For this exercise I calculated the maximum gap near the Fermi level and substitution energy of 10 gallium-doped crystals with LDA, running VASP, and collected the results in the table below.

```
crystal   crystal structure                                                              defect  max. gap near the Fermi level (eV)  substitution energy (eV)
Si3N4                  P31c                                          Ga-doped, cell of 28 atoms                                 4.5                       3.7
Al2O3                  C2/m                                          Ga-doped, cell of 30 atoms                                 4.4                       2.9
AlN                wurtzite                                          Ga-doped, cell of 48 atoms                                 4.2                       1.9
Al2CdS4                 I-4                                          Ga-doped, cell of 35 atoms                                 2.8                       1.0
Ge3Sn3N8                 Pm                                          Ga-doped, cell of 28 atoms                                 1.2                      -0.1
ZnCdSeS                P3m1                                          Ga-doped, cell of 36 atoms                                 0.9                       0.9
MgHgS2                  R3m                                          Ga-doped, cell of 28 atoms                                 0.5                       2.3
SiGe                   P3m1                                          Ga-doped, cell of 36 atoms                                 0.3                       0.3
Si3Ge                  P3m1                                          Ga-doped, cell of 36 atoms                                 0.2                       0.3
Si7Ge                   R3m  Ga-doped, +1% biaxial strain in the (0001) plane, cell of 32 atoms                                 0.2                       0.6
```

Of all entries, Ga-doped Si3N4 has the highest substitution energy, at 3.7 eV, and Ga-doped Ge3Sn3N8 the lowest, at -0.1 eV. I see a tendency for maximum gap near the Fermi level and substitution energy to go up together, with some exceptions.

Not every pair fits. The substitution energy of Ga-doped Ge3Sn3N8 is lower than that of Ga-doped Si7Ge (-0.1 eV against 0.6 eV), although the maximum gap near the Fermi level of Ga-doped Ge3Sn3N8 is larger (1.2 eV against 0.2 eV). Another pair that breaks the pattern is Ga-doped Al2CdS4 and Ga-doped MgHgS2. Of the two, Ga-doped Al2CdS4 has the larger maximum gap near the Fermi level (2.8 eV against 0.5 eV), but its substitution energy of 1.0 eV is lower than the 2.3 eV found for Ga-doped MgHgS2. Averaged over the 4 crystals that contain germanium, the substitution energy is 0.3 eV, against 2.1 eV for the rest.

All defects here are neutral. Their energies refer to atoms exchanged with the pure elements.